## Calculated volume per atom, band gap and density of crystals that contain selenium

The table below lists the volume per atom, band gap and density of 16 crystals that contain selenium, as calculated with SCAN in VASP.

| crystal | volume per atom (Å³) | band gap (eV) | density (g/cm³) |
|---|---|---|---|
| Mg2PbTe2Se (Imm2) | 35.1 | 1.5 | 4.7 |
| CdSe (wurtzite) | 28.7 | 1.0 | 5.5 |
| NbBiSe4 (Cm) | 27.1 | 0.0 | 6.3 |
| Ca3PbSe4 (Pmmm) | 26.9 | 2.1 | 5.0 |
| MgSe (wurtzite) | 26.0 | 3.4 | 3.3 |
| MgSe (zinc blende) | 26.0 | 3.3 | 3.3 |
| ScAuSe2 (R-3m) | 26.0 | 1.0 | 6.4 |
| MgPbSe2 (P4/mmm) | 25.4 | 0.0 | 6.4 |
| TlCuSe2 (I-42d) | 25.4 | 0.0 | 7.0 |
| KLiSe (P4/nmm) | 24.2 | 3.2 | 2.9 |
| Ge4SnSe5 (Cm) | 24.0 | 0.2 | 5.6 |
| CaMg2Se3 (P-3m1) | 22.1 | 2.9 | 4.1 |
| Zn3Se2S (P3m1) | 21.5 | 1.9 | 5.0 |
| Ca2SeO (P4/mmm) | 20.6 | 2.5 | 3.5 |
| MgSe (NiAs type) | 20.4 | 3.1 | 4.2 |
| RuSe2 (Pa-3) | 17.6 | 0.7 | 8.2 |

Taken as a whole, the data suggest that a larger band gap is usually accompanied by a lower density. One departure from this pattern concerns RuSe2 and NbBiSe4. The band gap of RuSe2 is larger (0.7 eV against 0.0 eV), while its density is higher (8.2 g/cm³ against 6.3 g/cm³).